Here are 9 crystals that contain lutetium. The columns show shear modulus and longitudinal speed of sound. These are calculated values. The method is SevenNet-l3i5, and the program is SevenNet 0.13.0.

| crystal | structure | shear modulus (GPa) | longitudinal speed of sound (km/s) |
|---|---|---|---|
| Lu2Pb2O7 | C2/m | 19.4 | 3.79 |
| LuTaO4 | Pmn2_1 | 21.9 | 4.98 |
| LuAl2 | cubic Laves | 37.3 | 4.52 |
| LuYV2O8 | I-4 | 55.6 | 6.24 |
| Lu2AlGaO6 | Cm | 57.3 | 5.06 |
| LuTa2InO8 | P2 | 61.4 | 5.26 |
| LuScTa2O8 | P2 | 63.6 | 5.54 |
| Lu2Si2O7 | C2/m | 66.6 | 6.25 |
| Lu3Al4InO12 | R3 | 92.4 | 6.08 |

The shear modulus tends to follow the longitudinal speed of sound. Crystals whose longitudinal speed of sound is higher mostly have a shear modulus that is higher. Not every pair fits. LuYV2O8 has the higher longitudinal speed of sound, 6.24 km/s compared with 5.26 km/s for LuTa2InO8. Its shear modulus, 55.6 GPa, is lower than the 61.4 GPa of LuTa2InO8. Among these crystals, Lu3Al4InO12 has the highest shear modulus. Lu2Pb2O7 has the lowest one.